### Point defects in crystals that contain niobium compared by distance to the site's neighbours and density of states near the Fermi level

Below are distance to the site's neighbours and density of states near the Fermi level of 14 point defects in crystals that contain niobium. None of the values is measured. They were computed in GPAW with PBE.

| crystal | crystal structure | defect | mean distance to neighbours (Å) | DOS within 0.4 eV of the Fermi level (states/eV per atom) |
|---|---|---|---|---|
| Ta2NbN3 | P-6 | 25% Zr | 2.124 | 0.14 |
| Ta3Nb3C2N4 | Pm | 25% O | 2.189 | 0.14 |
| TaNb2N3 | P-6m2 | 16.7% C | 2.230 | 0.26 |
| Ta5NbC6 | P2/m | Hf-doped, cell of 24 atoms | 2.276 | 0.32 |
| HfTaNbC3 | I4mm | 16.7% B | 2.288 | 0.32 |
| NbH2 | fluorite | F-doped, cell of 24 atoms | 2.211 | 0.35 |
| NbC | I4/mmm | Ta-doped, +0.75% biaxial strain in the (001) plane, cell of 32 atoms | 2.237 | 0.38 |
| NbN | NiAs type | 25% P | 2.534 | 0.40 |
| NbP | WC type | 25% Cr, +1.5% biaxial strain in the (0001) plane | 2.478 | 0.44 |
| NbWSe2S2 | – | 25% As, sheet | 2.618 | 0.54 |
| TiNbN2 | Pmm2 | 25% C | 2.214 | 0.67 |
| NbSe2 | – | 12.5% As, sheet | 2.574 | 0.76 |
| TaNbW2 | P2/m | 25% Zr | 2.841 | 0.80 |
| Nb3W | Fm-3m | Ta-doped, cell of 32 atoms | 2.867 | 1.09 |

The 3 crystals that contain tungsten have a mean density of states near the Fermi level of 0.81 states/eV per atom. The others average 0.38 states/eV per atom. Sorting by density of states near the Fermi level roughly sorts by distance to the site's neighbours too. The crystals with a higher density of states near the Fermi level mostly show a larger distance to the site's neighbours. Compare TiNbN2 with 25% C with HfTaNbC3 with 16.7% B. The density of states near the Fermi level of TiNbN2 with 25% C is higher, at 0.67 states/eV per atom against 0.32 states/eV per atom. The distance to the site's neighbours of TiNbN2 with 25% C is smaller, at 2.214 Å against 2.288 Å. This breaks the trend.